### Band gap, density and volume per atom for a set of crystals of space group P-4m2

Calculations with TPSS in VASP 6.6.1 provide the band gap, density and volume per atom of the 11 crystals of space group P-4m2 shown in the table below. Of the quantities listed, only the mean atomic mass is independent of the calculations, since it is fixed by the formula.

| crystal | band gap (eV) | density (g/cm³) | mean atomic mass (u) | volume per atom (Å³) |
|---|---|---|---|---|
| SiC3 | 1.353 | 3.3 | 16.03 | 8.1 |
| ZrGeO4 | 0.986 | 5.9 | 37.98 | 10.8 |
| SnC3 | 0.000 | 6.1 | 38.69 | 10.5 |
| PbC3 | 0.000 | 8.3 | 60.81 | 12.1 |
| SiGe3 | 0.244 | 4.5 | 61.49 | 22.7 |
| GaInP2 | 0.949 | 4.4 | 61.62 | 23.3 |
| In2PN | 0.000 | 5.5 | 68.66 | 20.6 |
| AlInSbP | 0.245 | 4.4 | 73.63 | 27.7 |
| In2SbN | 0.000 | 6.2 | 91.35 | 24.4 |
| InAlSb2 | 0.558 | 4.9 | 96.33 | 32.7 |
| SiSn2Pb | 0.000 | 5.9 | 118.18 | 33.2 |

The band gap and the density move in opposite directions in most cases, though not in every pair of crystals. One departure concerns ZrGeO4 and SiGe3. With a band gap of 0.986 eV, ZrGeO4 exceeds SiGe3 (0.244 eV), while its density, at 5.9 g/cm³, is higher than that of SiGe3, at 4.5 g/cm³.